Maximum zone-centre phonon frequency without LO shift and elastic constant C44 of crystals of space group R-3m

Listed are 11 crystals of space group R-3m with their maximum zone-centre phonon frequency without LO shift and elastic constant C44, all computed at the PET-MAD-S 1.6 level in UPET 0.3.1.

```
crystal     max. phonon at Γ, no LO shift (cm⁻¹)  C44 (GPa)
YScGa2N4                                   673.6     102.75
Li4IN                                      660.2      24.70
Ta2Nb3C5                                   603.0     184.45
YInN2                                      570.2      67.36
Ca4Li2CdAg                                 272.8      15.20
LiSbSe2                                    244.6      21.68
Ge2Sn2Se3S                                 223.4      46.53
PdPt4                                      191.3      21.51
AgSn2As2                                   182.1       4.00
Zn2AsI                                     145.7       8.51
K4PdPt                                     122.8       8.64
```

- A higher elastic constant C44 tends to go with a higher maximum zone-centre phonon frequency without LO shift.
- Against this, YInN2 has a higher elastic constant C44 than Li4IN (67.36 GPa against 24.70 GPa) but a lower maximum zone-centre phonon frequency without LO shift (570.2 cm⁻¹ against 660.2 cm⁻¹).
- The maximum zone-centre phonon frequency without LO shift ranges from 122.8 cm⁻¹ for K4PdPt to 673.6 cm⁻¹ for YScGa2N4.